Results for crystals that contain barium: elastic constant C12, mean nearest-neighbour distance and shear modulus

The values in this table were calculated, not taken from elsewhere: elastic constant C12, mean nearest-neighbour distance and shear modulus for 6 crystals that contain barium, from SevenNet-l3i5+D3(BJ) runs in SevenNet.

```
crystal       structure  C12 (GPa)  mean nearest-neighbour distance (Å)  shear modulus (GPa)
Ba3Ta2O8           R-3m      40.92                                 2.05                 24.7
BaGaBCl2O3       P6_3/m      63.58                                 1.92                 19.0
Ba2ZrPbO6        P4/mmm      71.01                                 2.30                 76.3
Ba2SnPbO6         Fm-3m      73.81                                 2.27                 76.5
Ba5Ta2Nb2O15      P-3m1      77.02                                 2.11                 57.6
Ba2ZrSnO6        P4/mmm      78.12                                 2.26                 93.1
```

There was a general tendency for a higher elastic constant C12 to go with a higher shear modulus. BaGaBCl2O3 and Ba3Ta2O8 did not fit this. The elastic constant C12 of BaGaBCl2O3 was higher (63.58 GPa against 40.92 GPa), but its shear modulus was lower, 19.0 GPa against 24.7 GPa.